# Table of Young's modulus and elastic constant C11 for crystals of three elements

The table lists Young's modulus and elastic constant C11 for 16 crystals of three elements, calculated with PBEsol in the unnamed plane-wave code.

| crystal | structure | Young's modulus (GPa) | C11 (GPa) |
|---|---|---|---|
| Na3CrBr6 | P-31c | 17.22 | 26 |
| RbGaTe2 | P6_3/mmc | 28.94 | 45 |
| CsAuO | I4/mmm | 26.33 | 46 |
| ZnAl2Te4 | P-42m | 54.96 | 56 |
| Sr2NF | Fd-3m | 94.58 | 108 |
| AlGaAu | half-Heusler | 78.31 | 128 |
| Ga2InP3 | P6_3mc | 108.28 | 136 |
| Y3AlO | Pm-3m | 139.82 | 170 |
| ScPtSb | half-Heusler | 152.53 | 189 |
| Ti6AlNi | Pm-3 | 104.08 | 211 |
| Ta3AlC | Pm-3m | 49.85 | 255 |
| TiNiGe | P-62m | 223.48 | 272 |
| SiSnC2 | P3m1 | 286.07 | 339 |
| Al2CoRu | Heusler | 298.39 | 341 |
| WSiGe | P4/nmm | 401.33 | 394 |
| Ta3WN4 | P-6m2 | 567.07 | 671 |

In general, where the Young's modulus is higher, the elastic constant C11 is higher too. Ga2InP3 and Ta3AlC deviate from this tendency. Ga2InP3 has the higher Young's modulus of the two (108.28 GPa against 49.85 GPa), yet its elastic constant C11 is lower than that of Ta3AlC (136 GPa against 255 GPa). The largest value of Young's modulus is found for Ta3WN4, the smallest for Na3CrBr6. The two values are 567.07 GPa and 17.22 GPa.